Computed Fermi velocity, band gap and density of crystals of two elements

The table lists 14 crystals of two elements. For each, it gives the Fermi velocity, band gap and density. The values were calculated with rev-vdW-DF2 in Quantum ESPRESSO.

```
crystal            mean Fermi velocity (×10⁵ m/s)  band gap (eV)  density (g/cm³)
AuCl (I4/mmm)                                6.21           0.00              9.0
GaSb (rock salt)                            11.39           0.00              6.6
AuS2 (Fmmm)                                  2.95           0.00              6.5
IrTe2 (CdI2 type)                            5.63           0.00             10.0
InTe (rock salt)                             9.51           0.00              6.6
SiC (WC type)                               10.54           0.00              3.6
PbP (P-3m1)                                  7.27           0.00              8.1
RuSe2 (CdI2 type)                            2.69           0.00              7.4
VS2 (CdI2 type)                              3.18           0.00              3.8
HgI (zinc blende)                            3.59           0.00              5.8
TiTe2 (CdI2 type)                            4.18           0.00              6.3
BN (WC type)                                 8.63           0.00              3.5
ZrN (rock salt)                             10.16           0.00              7.3
TaC (P6_3/mmc)                               6.51           0.00             12.3
```

We looked for a link between Fermi velocity and density. The table showed none that was clear. Of all the crystals, TaC reached the highest density: 12.3 g/cm³. BN had the lowest density: 3.5 g/cm³.